The table lists the Poisson's ratio, mean nearest-neighbour distance and Debye temperature of 16 crystals that contain tin. All values were calculated with SevenNet-0 in SevenNet.

```
crystal      structure  Poisson's ratio  mean nearest-neighbour distance (Å)  elastic Debye temperature (K)
Ti6AlSn          P-3m1            0.425                               2.8430                            239
Cu5PdSn2            Pm            0.421                               2.6634                            201
CuAgHgSnSe4       Aem2            0.415                               2.5389                            128
MnRuSn4           I422            0.411                               2.8320                            156
Li2SnTe3            Cm            0.356                               2.6915                            121
KTlSnF6           P3m1            0.334                               2.2047                            171
Si2Ge3SnN8          Pm            0.323                               1.8101                            536
NaFeSn        P6_3/mmc            0.305                               2.8557                            232
Ti2SiSnO8         Pmmm            0.302                               1.9189                            684
HfSnO4            Cmmm            0.297                               2.0923                            468
TiSnPb2O6         Pmm2            0.292                               2.0715                            272
SnSiO4            Pmmm            0.288                               1.8881                            669
BaZr2SnO6         Pmm2            0.287                               2.1723                            416
SiGe2SnO8         Pmmm            0.276                               1.8814                            681
Si2GeSnO8         P2/m            0.268                               1.8403                            777
Ba3NbSn2O9       P-3m1            0.229                               2.2559                            436
```

Compare the Debye temperature with the mean nearest-neighbour distance. Where the Debye temperature is higher, the mean nearest-neighbour distance tends to be smaller. Compare Ti6AlSn with CuAgHgSnSe4. Ti6AlSn has a Debye temperature of 239 K, CuAgHgSnSe4 one of 128 K. Still, Ti6AlSn has a larger mean nearest-neighbour distance, with 2.8430 Å against 2.5389 Å.